**Memo on lattice parameter a and density of crystals of space group P4mm that contain nitrogen**

For 7 crystals of space group P4mm that contain nitrogen I calculated the lattice parameter a and density with PBE in SIESTA. The results are in the table that follows. The mean atomic mass in the table is not a calculated result. It follows directly from the chemical formula.

```json
[
  {"crystal": "ScMoN3", "a (Å)": 3.756, "density (g/cm³)": 4.509, "mean atomic mass (u)": 36.59},
  {"crystal": "YSc2InN4", "a (Å)": 3.315, "density (g/cm³)": 5.623, "mean atomic mass (u)": 43.71},
  {"crystal": "Zr2HfCrN4", "a (Å)": 3.210, "density (g/cm³)": 8.445, "mean atomic mass (u)": 58.62},
  {"crystal": "Ti2TaWN2", "a (Å)": 3.076, "density (g/cm³)": 10.831, "mean atomic mass (u)": 81.42},
  {"crystal": "Ta3Mo3N4", "a (Å)": 3.049, "density (g/cm³)": 12.484, "mean atomic mass (u)": 88.67},
  {"crystal": "Zr2TaWN2", "a (Å)": 3.041, "density (g/cm³)": 10.667, "mean atomic mass (u)": 95.88},
  {"crystal": "Hf2TaWN2", "a (Å)": 3.028, "density (g/cm³)": 14.265, "mean atomic mass (u)": 124.96}
]
```

The crystal that comes first by lattice parameter a comes last by mean atomic mass, and so on down the list without exception. Mean lattice parameter a: 3.048 Å for the 4 crystals that contain tantalum, 3.427 Å for the others.